Films with (100) faces: electron affinity, ionisation energy and minimum direct gap

The table below lists the electron affinity, ionisation energy and minimum direct gap of 11 films with (100) faces, all calculated with PBE+D3 in GPAW 26.7.0. The atomic positions and cell shapes come from an earlier relaxation with PBE, a different method from the one used for the values themselves.

```
crystal            crystal structure                    film  electron affinity (eV)  ionisation energy (eV)  minimum direct gap (eV)
Ga3As2P(100)                    Imm2                   6.0 Å                    4.75                   5.156                    0.901
BAsO4(100)                       I-4                   6.9 Å                    3.29                   6.601                    3.316
MgH2(100)                     rutile                  13.5 Å                    2.72                   6.109                    3.684
InCuSe2(100)                  Pmn2_1                   8.3 Å                    4.28                   4.712                    0.432
Ga4In2SbAsP4(100)                  –  8 Å, Sb at the surface                    3.81                   4.978                    1.289
Ga2InAsP2(100)                     –  8 Å, As at the surface                    3.88                   5.150                    1.370
Ga2O3(100)                      C2/m                   6.1 Å                    5.03                   7.061                    2.047
CaCdF4(100)                     Pmmn                   3.9 Å                    3.38                   7.450                    4.066
Ga4In2AsP4N(100)                   –   8 Å, N at the surface                    4.22                   5.195                    0.979
ZnSnO3(100)                     C2/m                  10.4 Å                    5.14                   6.749                    1.665
SiO2(100)                     rutile                   6.4 Å                    4.10                   8.714                    4.617
```

The ionisation energy and the minimum direct gap are broadly linked, in that crystals with a higher ionisation energy mostly show a larger minimum direct gap. The tendency does not hold everywhere. Compared with Ga4In2SbAsP4(100), Ga3As2P(100) has a higher ionisation energy (5.156 eV against 4.978 eV) but a smaller minimum direct gap (0.901 eV against 1.289 eV).